Here are maximum shift of a host atom and defect formation energy for 7 point defects in crystals that contain boron. All values come from MACE-MPA-0 calculations run in MACE 0.3.16.

```json
[
  {"crystal": "HfB2", "crystal structure": "P6/mmm", "defect": "O interstitial, cell of 25 atoms", "max. shift of a host atom (Å)": 0.140, "defect formation energy (eV)": 0.6},
  {"crystal": "BAs", "crystal structure": "I-4m2", "defect": "B vacancy, −0.8% biaxial strain in the (001) plane, cell of 31 atoms", "max. shift of a host atom (Å)": 0.093, "defect formation energy (eV)": 1.4},
  {"crystal": "GaIn2B3P3N3", "crystal structure": "P31m", "defect": "B interstitial, cell of 37 atoms", "max. shift of a host atom (Å)": 0.718, "defect formation energy (eV)": 1.3},
  {"crystal": "B6PN5", "crystal structure": "P31m", "defect": "O interstitial, cell of 37 atoms", "max. shift of a host atom (Å)": 0.648, "defect formation energy (eV)": 1.7},
  {"crystal": "AlBSb2", "crystal structure": "R3m", "defect": "Cu interstitial, cell of 29 atoms", "max. shift of a host atom (Å)": 0.149, "defect formation energy (eV)": 0.7},
  {"crystal": "TiBeB", "crystal structure": "P-6m2", "defect": "Ti-on-Be antisite, cell of 24 atoms", "max. shift of a host atom (Å)": 0.182, "defect formation energy (eV)": 3.8},
  {"crystal": "GaBP2", "crystal structure": "R3m", "defect": "Cu interstitial, +1.6% biaxial strain in the (0001) plane, cell of 29 atoms", "max. shift of a host atom (Å)": 0.744, "defect formation energy (eV)": 0.9}
]
```

Maximum shift of a host atom and defect formation energy look unrelated in this set, at least as far as we can tell from the table. Of all crystals in the table, the Ti-on-Be antisite in TiBeB has the highest defect formation energy (3.8 eV) and the O interstitial in HfB2 the lowest defect formation energy (0.6 eV).